Below are the calculated mean nearest-neighbour distance, band gap and net spin moment per atom of 9 crystals that contain oxygen. All values were obtained with PBE in VASP 6.6.1.

| crystal | mean nearest-neighbour distance (Å) | band gap (eV) | net moment per atom (μB) |
|---|---|---|---|
| MnCoC2O6 (R-3) | 1.472 | 0.32 | 0.20 |
| Ni2PbAs2H2O10 (C2/m) | 1.624 | 0.46 | 0.12 |
| Ti2FeNiO6 (R3) | 1.929 | 0.00 | 0.60 |
| Mn3O4 (I4_1/amd) | 1.965 | 0.00 | 1.86 |
| Ca2TaFeO6 (P4/mmm) | 2.083 | 0.00 | 0.35 |
| Sr2MnFeO6 (Fm-3m) | 2.088 | 0.00 | 0.69 |
| Sr2ZrFeO6 (Fm-3m) | 2.096 | 0.00 | 0.20 |
| BaCoSO (Cmcm) | 2.273 | 0.00 | 0.75 |
| NdO (P6_3/mmc) | 2.375 | 0.00 | 1.93 |

In most cases, a larger mean nearest-neighbour distance goes with a smaller band gap. Ni2PbAs2H2O10 and MnCoC2O6 run against this tendency: Ni2PbAs2H2O10 has the larger mean nearest-neighbour distance (1.624 Å against 1.472 Å), yet its band gap is larger (0.46 eV against 0.32 eV).

The band gaps from PBE are, as a rule, underestimates of the measured values.